### Computed values for crystals of three elements: minimum direct gap and mean nearest-neighbour distance

Here we have 8 crystals of three elements. For each one the table gives the minimum direct gap and mean nearest-neighbour distance. These are calculated values, from PBEsol+U runs in VASP.

| crystal | minimum direct gap (eV) | mean nearest-neighbour distance (Å) |
|---|---|---|
| ZrTiO4 (P-4m2) | 2.90 | 2.009 |
| ZrTiS4 (P-4m2) | 0.67 | 2.494 |
| CaSO4 (F-43m) | 5.18 | 1.595 |
| ScNiP (half-Heusler) | 1.27 | 2.411 |
| ZrTiSe4 (P-4m2) | 0.29 | 2.638 |
| NaLaO2 (I4_1/amd) | 3.10 | 2.417 |
| NaCuO2 (C2/m) | 1.21 | 1.948 |
| SnSiO4 (F-43m) | 2.97 | 1.664 |

- In this set, CaSO4 has the largest minimum direct gap: 5.18 eV. ZrTiSe4 lies at the other end, with 0.29 eV.
- A rough rule holds in this set. A larger mean nearest-neighbour distance tends to come with a smaller minimum direct gap. Treat it as a tendency only.
- Here is a case that breaks the rule. NaLaO2 has a mean nearest-neighbour distance of 2.417 Å, NaCuO2 one of 1.948 Å. So the mean nearest-neighbour distance is larger for NaLaO2. Its minimum direct gap is 3.10 eV, though, and that is larger than 1.21 eV for NaCuO2.
- The mean minimum direct gap is 3.07 eV for the 5 crystals that contain oxygen. It is 0.74 eV for the others in the table.
- The values ZrTiO4 2.90 eV, ZrTiS4 0.67 eV, ZrTiSe4 0.29 eV form a clean series. Only one element changes, from group member to group member. The minimum direct gap goes down at every step.